## Crystals that contain tungsten compared by net spin moments per atom

The values in the following table, the net spin moments per atom of 10 crystals that contain tungsten, were obtained from HSE06 calculations in VASP 6.6.1. The geometries were taken from an earlier relaxation with r2SCAN, a method different from the one used here. Unlike the other columns, the mean atomic mass is not calculated but taken from the chemical formula.

| crystal | structure | mean atomic mass (u) | net moment per atom (μB) |
|---|---|---|---|
| NiWO4 | P2/c | 51.1 | 0.33 |
| Ni4WMo3O16 | C2 | 40.1 | 0.33 |
| CoWPb2O6 | Fm-3m | 75.3 | 0.30 |
| Zr2VWO8 | Cmmm | 45.4 | 0.25 |
| Ti2VWO8 | Cmmm | 38.2 | 0.25 |
| Sr2NiWO6 | Fm-3m | 51.4 | 0.20 |
| Ba2WMoO6 | Fm-3m | 65.0 | 0.20 |
| NiWPb2O6 | Fm-3m | 75.3 | 0.20 |
| V2WMoO10 | P-4 | 38.7 | 0.14 |
| TiWSi2O8 | Pmm2 | 34.7 | 0.00 |

In this table, the net spin moment per atom and the mean atomic mass show no clear relation to each other.